**Table of calculated densities of states near the Fermi level for crystals that contain gallium**

Calculations with PBEsol in VASP were carried out for 15 crystals that contain gallium. The table gives the resulting densities of states near the Fermi level. Prior to these calculations, all structures were relaxed with PBE. The column for mean atomic mass is computed from the formula of each crystal and is independent of the method used.

<table>
<tr><th>crystal</th><th>structure</th><th>mean atomic mass (u)</th><th>DOS within 0.2 eV of the Fermi level (states/eV per atom)</th></tr>
<tr><td>Ga2Au2SeS3</td><td>Pm</td><td>89</td><td>0.264</td></tr>
<tr><td>Ga4Ni3Pt</td><td>R3</td><td>81</td><td>0.326</td></tr>
<tr><td>GaAlSb2</td><td>Cm</td><td>85</td><td>0.399</td></tr>
<tr><td>Ca2Ga3Ag3</td><td>Pm</td><td>77</td><td>0.474</td></tr>
<tr><td>GaIn2As2N</td><td>Imm2</td><td>77</td><td>0.111</td></tr>
<tr><td>VGaGeC</td><td>P3m1</td><td>51</td><td>0.605</td></tr>
<tr><td>GaCuBTe4</td><td>I-4</td><td>93</td><td>0.389</td></tr>
<tr><td>Ga4InBi5</td><td>R3m</td><td>144</td><td>0.139</td></tr>
<tr><td>Ga3SbAsPN2</td><td>Cm</td><td>58</td><td>0.134</td></tr>
<tr><td>GaCoAgSb</td><td>Pmn2_1</td><td>90</td><td>0.576</td></tr>
<tr><td>GaCo</td><td>CsCl type</td><td>64</td><td>0.634</td></tr>
<tr><td>AlGaAsN</td><td>R3m</td><td>46</td><td>0.337</td></tr>
<tr><td>Ga2PN</td><td>P3m1</td><td>46</td><td>0.089</td></tr>
<tr><td>CaGa2</td><td>P6/mmm</td><td>60</td><td>0.491</td></tr>
<tr><td>Ga4W</td><td>Immm</td><td>93</td><td>0.376</td></tr>
</table>

The highest density of states near the Fermi level in the table belongs to GaCo (0.634 states/eV per atom), the lowest to Ga2PN (0.089 states/eV per atom). In this table, the mean atomic mass shows no clear dependence on the density of states near the Fermi level. For the 4 crystals that contain nitrogen, the density of states near the Fermi level averages 0.168 states/eV per atom. The corresponding figure for the other crystals is 0.425 states/eV per atom.